For 6 crystals of four elements I give here the band gaps. The values come from my own calculations with PBE0, run in VASP. Before these calculations I relaxed the crystal structures with a different method, r2SCAN. The column of mean atomic mass needs no calculation, since the formula fixes it.

\begin{tabular}{lrr}
\hline
crystal & band gap (eV) & mean atomic mass (u) \\
\hline
Cd2HgTe2Se (Imm2) & 1.46 & 127 \\
MgAg2SnSe4 (I-4) & 1.99 & 84 \\
LaSc6InN8 (C2/m) & 1.36 & 40 \\
BaCaTi2O6 (Amm2) & 4.25 & 37 \\
VZnAsO6 (Cm) & 4.54 & 32 \\
ScAl3Ga2N6 (C2/m) & 5.05 & 29 \\
\hline
\end{tabular}

- The band gap ranges from 1.36 eV for LaSc6InN8 to 5.05 eV for ScAl3Ga2N6.
- On the whole, the band gap is smaller where the mean atomic mass is higher.
- Cd2HgTe2Se has a higher mean atomic mass than LaSc6InN8 (127 u against 40 u), yet its band gap is larger: 1.46 eV against 1.36 eV.